For 9 crystals of space group P4/mmm, the band gap and volume per atom were calculated with r2SCAN+D3(BJ), using VASP. The values are collected below.

```
crystal     band gap (eV)  volume per atom (Å³)
Li2MgZnF6            4.12                  11.8
CsNaICl              4.03                  43.5
LiAgCl2              1.92                  19.4
SrMgSe2              1.60                  25.9
SnPb                 0.00                  30.2
HgGeF6               0.00                  18.4
CsLaPb2O6            0.00                  15.5
CaAg2H2Cl2           0.00                  20.6
AlAgO2               0.00                  12.0
```

The volume per atom is largest for CsNaICl (43.5 Å³) and smallest for Li2MgZnF6 (11.8 Å³). In this table the band gap and the volume per atom show no clear relation.